For 9 crystals that contain indium, the Young's modulus, band gap and mean nearest-neighbour distance were calculated with PBEsol using the unnamed plane-wave code and are given below.

```
crystal        structure  Young's modulus (GPa)  band gap (eV)  mean nearest-neighbour distance (Å)
Al2InSbAs2          P3m1                   73.0            0.0                                 2.54
In2GeTe            I-42d                   49.7            0.0                                 2.69
Ti4AlInC2          P-6m2                  267.9            0.0                                 2.31
Y3Sc2InAs6          P3m1                  110.6            0.0                                 2.79
Ga2InSb3            Imm2                   67.1            0.0                                 2.67
AgInTe2            P-4m2                   37.1            0.0                                 2.76
In4SeS3            Pm-3m                   41.8            0.0                                 2.83
AlGa2In3As2P4         Cm                   94.5            0.7                                 2.44
YSc2In2N5             P1                  273.0            1.4                                 2.25
```

As a tendency, the mean nearest-neighbour distance is smaller for the crystals with a higher Young's modulus. Y3Sc2InAs6 does not follow this tendency: its Young's modulus is higher than that of Ga2InSb3 (110.6 GPa compared with 67.1 GPa), yet its mean nearest-neighbour distance is larger (2.79 Å compared with 2.67 Å). Of the crystals listed, YSc2In2N5 has the highest Young's modulus (273.0 GPa) and AgInTe2 the lowest (37.1 GPa).

Measured band gaps are usually larger than those calculated with PBEsol.